The following table contains calculated volume per atom, density and band gap for 14 crystals of space group R-3m that contain fluorine. The calculations used PBE as implemented in SIESTA 5.4.2. Such results leave open whether every crystal listed can be synthesized. Several are hypothetical structures.

```
crystal	volume per atom (Å³)	density (g/cm³)	band gap (eV)
ScAuF4	13.9	6.34	0.8
YOF	13.5	5.09	4.9
ScAgF4	13.5	4.69	2.6
BaSrF4	18.5	4.49	6.5
BaCaF4	16.9	4.15	6.4
RbYF4	17.7	3.92	7.0
NaLiBi2F12	18.5	3.79	1.9
SrMgF4	13.7	3.79	5.6
LiAgSb2F12	17.8	3.43	1.5
NaLiSb2F12	17.1	3.04	4.1
NaLiAs2F12	15.3	2.77	4.2
Li4AsF	13.6	2.47	1.3
Na4AsF	21.1	2.43	0.0
NaLiP2F12	13.7	2.43	6.9
```

The values show no systematic dependence of the density on the band gap. Along NaLiP2F12 6.9 eV, NaLiAs2F12 4.2 eV, NaLiSb2F12 4.1 eV, NaLiBi2F12 1.9 eV, one element descends its group, and each step lowers the band gap.